**Point defects in crystals that contain aluminium, maximum gap near the Fermi level, change in volume per atom and maximum atomic spin moment**

The table holds 10 point defects in crystals that contain aluminium with their maximum gap near the Fermi level, change in volume per atom and maximum atomic spin moment, all calculated with PBE using the unnamed plane-wave code.

| crystal | crystal structure | defect | max. gap near the Fermi level (eV) | change in volume (%) | max. spin moment of an atom (μB) |
|---|---|---|---|---|---|
| AlN | wurtzite | C-doped, cell of 48 atoms | 3.26 | 0.7 | 0.3 |
| AlInO3 | P6_3/mmc | Mg-doped, cell of 30 atoms | 2.13 | 2.1 | 0.1 |
| AlFe2BiO6 | R3 | Pb-doped, cell of 40 atoms | 0.28 | -0.3 | 3.5 |
| Be2Al3GaO8 | Pm | Cd-doped, cell of 42 atoms | 3.28 | 3.2 | 0.4 |
| ScAlIn2N4 | P-42m | 25% Cd | 0.96 | 0.6 | 0.2 |
| K2Al2Sb2O7 | P-3m1 | Sn-doped, cell of 26 atoms | 2.37 | 1.1 | 0.1 |
| GaAlN2 | P3m1 | Fe-doped, cell of 32 atoms | 0.71 | 0.1 | 3.4 |
| Al2AsP | P-4m2 | Ti-doped, cell of 32 atoms | 0.89 | 0.6 | 0.7 |
| Al2GaInO6 | Cm | Zn-doped, cell of 30 atoms | 2.38 | 2.6 | 0.1 |
| Al2O3 | C2/m | Zn-doped, cell of 40 atoms | 4.19 | 1.3 | 0.1 |

The change in volume per atom and the maximum gap near the Fermi level tend to rise together in this table, although a few rows break the pattern. Compare Mg-doped AlInO3 and C-doped AlN. The change in volume per atom of Mg-doped AlInO3 is larger (2.1 % against 0.7 %), and still its maximum gap near the Fermi level is smaller (2.13 eV against 3.26 eV). Zn-doped Al2GaInO6 and Zn-doped Al2O3 likewise do not fit. I get a larger change in volume per atom for Zn-doped Al2GaInO6 (2.6 %) than for Zn-doped Al2O3 (1.3 %), and still the maximum gap near the Fermi level of Zn-doped Al2GaInO6 (2.38 eV) is smaller than that of Zn-doped Al2O3 (4.19 eV). Cd-doped Be2Al3GaO8 has the largest change in volume per atom in the table (3.2 %), and Pb-doped AlFe2BiO6 has the smallest change in volume per atom (-0.3 %). Mean change in volume per atom: 1.7 % over the 6 crystals that contain oxygen, 0.5 % over all others.